All values in the following table come from PET-OMat-S calculations in UPET and give the elastic constant C33, elastic constant C44 and volume per atom of 13 crystals that contain magnesium.

| crystal | structure | C33 (GPa) | C44 (GPa) | volume per atom (Å³) |
|---|---|---|---|---|
| MgAlInO4 | R3m | 257 | 70.33 | 11.5 |
| MgGeN2 | P3m1 | 285 | 57.48 | 12.3 |
| MgBe3SeS3 | R3m | 176 | 26.50 | 17.1 |
| Li5MgP | P4/mmm | 24 | 8.44 | 18.5 |
| Mg4ZnCdAs4 | P-4m2 | 97 | 32.21 | 21.1 |
| Li2MgGe2Pb | R3m | 63 | 18.93 | 22.4 |
| MgTiBi2S6 | R3 | 71 | 23.34 | 23.2 |
| MgCd4S5 | I-4m2 | 67 | 26.46 | 25.5 |
| LaMgGa | P-62m | 84 | 42.76 | 25.7 |
| SrYMg4 | P6_3mc | 55 | 15.74 | 28.2 |
| Mg2TeSe | R3m | 65 | 11.05 | 30.6 |
| MgCu2SnTe4 | I-4 | 55 | 23.24 | 30.7 |
| BaMg4 | I4/mmm | 41 | 16.24 | 31.9 |

The elastic constant C33 ranges from 24 GPa for Li5MgP up to 285 GPa for MgGeN2. Crystals with a higher elastic constant C44 mostly have a higher elastic constant C33 as well, although the trend is not strict.

MgCu2SnTe4 and Mg2TeSe break the pattern: MgCu2SnTe4 has the higher elastic constant C44 of the two (23.24 GPa versus 11.05 GPa), and still its elastic constant C33 (55 GPa) is lower than that of Mg2TeSe (65 GPa). MgBe3SeS3 and MgCd4S5 have nearly the same elastic constant C44, 26.50 GPa and 26.46 GPa, yet their elastic constant C33 differs clearly, at 176 GPa and 67 GPa.

Calculations of this kind do not tell us whether all of these crystals can actually be made, and some of them exist only on paper.